**Crystals of space group P4/mmm: calculated density, Fermi velocity, density of states near the Fermi level and volume per atom**

Calculated values of the density, Fermi velocity, density of states near the Fermi level and volume per atom are presented for 10 crystals of space group P4/mmm. The calculations were carried out with SIESTA 5.4.2 at the LDA level.

| crystal | density (g/cm³) | mean Fermi velocity (×10⁵ m/s) | DOS within 0.2 eV of the Fermi level (states/eV per atom) | volume per atom (Å³) |
|---|---|---|---|---|
| Ti3In | 6.27 | 1.979 | 1.64 | 17.12 |
| V3Mo | 7.80 | 3.903 | 1.39 | 13.24 |
| NiAgRu2 | 11.64 | 3.199 | 1.27 | 13.15 |
| VCoSi2 | 6.13 | 2.085 | 0.83 | 11.25 |
| VPt | 15.13 | 4.776 | 0.67 | 13.50 |
| Sc2ZnSi | 4.50 | 2.907 | 0.64 | 16.92 |
| Ta3In | 15.22 | 3.727 | 0.53 | 17.94 |
| InTlBi2 | 10.62 | 9.328 | 0.50 | 28.83 |
| HgCdSe2 | 8.76 | 5.789 | 0.32 | 22.32 |
| ZnCdPt2 | 15.82 | 10.966 | 0.22 | 14.90 |

In broad terms, the density tends to be higher where the Fermi velocity is higher. Comparing InTlBi2 with Ta3In illustrates a departure from the trend. With a Fermi velocity of 9.328 ×10⁵ m/s against 3.727 ×10⁵ m/s, InTlBi2 might be expected to follow the pattern, yet its density of 10.62 g/cm³ is lower than the 15.22 g/cm³ found for Ta3In. The tendency is broken too by V3Mo relative to NiAgRu2: despite the higher Fermi velocity of V3Mo (3.903 ×10⁵ m/s, against 3.199 ×10⁵ m/s for NiAgRu2), the density of V3Mo (7.80 g/cm³) is lower than that of NiAgRu2 (11.64 g/cm³). Across the table, the density spans from 4.50 g/cm³ in Sc2ZnSi up to 15.82 g/cm³ in ZnCdPt2.